For 8 crystals of space group P4/nmm that contain fluorine, the formation energy and band gap were calculated with PBE using GPAW 26.7.0, and the results are given in the following table.

```
crystal	formation energy (eV/atom)	band gap (eV)
AuPbOF	-0.7535	0.0
BaFeSbF	-1.6031	0.0
BaCdSbF	-1.7975	0.3
PIF4	-1.8106	2.0
PClF4	-1.8980	2.6
BaCuOF	-1.9277	0.4
SrAgSeF	-2.0263	1.0
BaSrF4	-3.8729	6.6
```

Crystals with a larger band gap tended to have a lower formation energy. Compared with BaCuOF, PIF4 had a larger band gap, 2.0 eV against 0.4 eV, and yet a higher formation energy, -1.8106 eV/atom against -1.9277 eV/atom, contrary to the tendency.